The following table covers 14 crystals with the half-Heusler structure and gives their Fermi velocity and volume per atom as calculated with revTPSS in VASP 6.6.1. We take the mean atomic mass from the formula. It is not a calculation result.

\begin{tabular}{lrrr}
\hline
crystal & mean Fermi velocity (×10⁵ m/s) & mean atomic mass (u) & volume per atom (Å³) \\
\hline
NbCoSb & 2.202 & 91.2 & 17.24 \\
MgAgSb & 7.117 & 84.6 & 22.75 \\
MgNiSb & 6.964 & 68.3 & 18.10 \\
PtRhSi & 9.158 & 108.7 & 14.68 \\
ZnAgSb & 10.009 & 98.3 & 21.10 \\
PdPtSi & 6.314 & 109.9 & 15.15 \\
MgPdSb & 8.336 & 84.2 & 20.60 \\
CdAgSb & 9.067 & 114.0 & 23.55 \\
MnCoS & 2.426 & 48.6 & 12.95 \\
CoPtSi & 6.294 & 94.0 & 13.46 \\
PtIrSi & 10.860 & 138.5 & 14.79 \\
MnCoTe & 4.868 & 80.5 & 16.05 \\
MgPtSb & 8.272 & 113.7 & 20.62 \\
NbNiSi & 3.281 & 59.9 & 14.76 \\
\hline
\end{tabular}

PtIrSi tops the table in Fermi velocity with 10.860 ×10⁵ m/s. NbCoSb sits at the bottom with 2.202 ×10⁵ m/s. In general, where the Fermi velocity is higher, the mean atomic mass is higher too. Compare MgNiSb and NbCoSb. The Fermi velocity of MgNiSb is higher, 6.964 ×10⁵ m/s against 2.202 ×10⁵ m/s, yet its mean atomic mass of 68.3 u is lower than the 91.2 u of NbCoSb. The tendency also fails for MgPdSb relative to PdPtSi. The Fermi velocity of MgPdSb is higher, at 8.336 ×10⁵ m/s against 6.314 ×10⁵ m/s, but its mean atomic mass is lower, at 84.2 u against 109.9 u. The 4 crystals that contain cobalt have a mean Fermi velocity of 3.947 ×10⁵ m/s, the others 7.938 ×10⁵ m/s. Moving one element down its group, the Fermi velocity shows no steady trend: MgNiSb 6.964 ×10⁵ m/s, MgPdSb 8.336 ×10⁵ m/s, MgPtSb 8.272 ×10⁵ m/s.